## Computed ionisation energy, electron affinity and band gap for a set of films with (11-20) faces

The table below gives the ionisation energy, electron affinity and band gap of 8 films with (11-20) faces, as calculated with PBE in SIESTA. Structural relaxation preceded these calculations and was carried out with r2SCAN.

| crystal | crystal structure | film | ionisation energy (eV) | electron affinity (eV) | band gap (eV) |
|---|---|---|---|---|---|
| BaCd2P2(11-20) | P-3m1 | 4.5 Å | 3.7 | 2.33 | 1.33 |
| KYS2(11-20) | R-3m | 6.1 Å | 3.9 | 2.16 | 1.71 |
| SnPbSe2(11-20) | R-3m | 17.3 Å | 4.3 | 3.71 | 0.62 |
| Si3Sn(11-20) | P3m1 | 8.0 Å, H-capped | 4.7 | 3.16 | 1.55 |
| AlInP2(11-20) | R3m | 8.0 Å | 5.4 | 3.93 | 1.46 |
| CsGeCl3(11-20) | R3m | 3.9 Å | 5.5 | 1.99 | 3.49 |
| KNO3(11-20) | R3m | 5.5 Å | 5.8 | 2.48 | 3.31 |
| ZnCdSeS(11-20) | R3m | 6.0 Å | 5.8 | 3.77 | 2.07 |

In general, a larger band gap is accompanied by a higher ionisation energy, though the relation is not strict. The tendency does not hold for KYS2(11-20) and AlInP2(11-20). With a band gap of 1.71 eV, KYS2(11-20) lies above AlInP2(11-20) at 1.46 eV, yet the ionisation energy of KYS2(11-20) is lower, with 3.9 eV against 5.4 eV.